## Results for crystals that contain chlorine, band gaps

Below are 9 crystals that contain chlorine with their band gaps. The values were calculated with LDA, using GPAW 26.7.0. The structures used here were relaxed beforehand with PBEsol. The mean atomic mass in the table is not a calculated result. It follows from the formula.

| crystal | structure | mean atomic mass (u) | band gap (eV) |
|---|---|---|---|
| CsClO3 | R3m | 43.3 | 5.11 |
| Cs2SnCl6 | Fm-3m | 66.4 | 2.43 |
| CsTlICl | P4mm | 124.9 | 2.35 |
| TiCl2 | fluorite | 39.6 | 0.51 |
| FeAsCl | Pmn2_1 | 55.4 | 0.33 |
| Tl4MoPbCl12 | R-3m | 85.9 | 0.00 |
| Ca2Si2AsP2Cl3 | Cm | 38.0 | 0.00 |
| NaAuCl2 | Amm2 | 72.7 | 0.00 |
| Rb2Cu2Br3Cl3 | Cm | 64.4 | 0.00 |

The band gap does not follow the mean atomic mass in any clear way in this set. For the 3 crystals that contain caesium, the band gap averages 3.30 eV. The remaining crystals average 0.14 eV.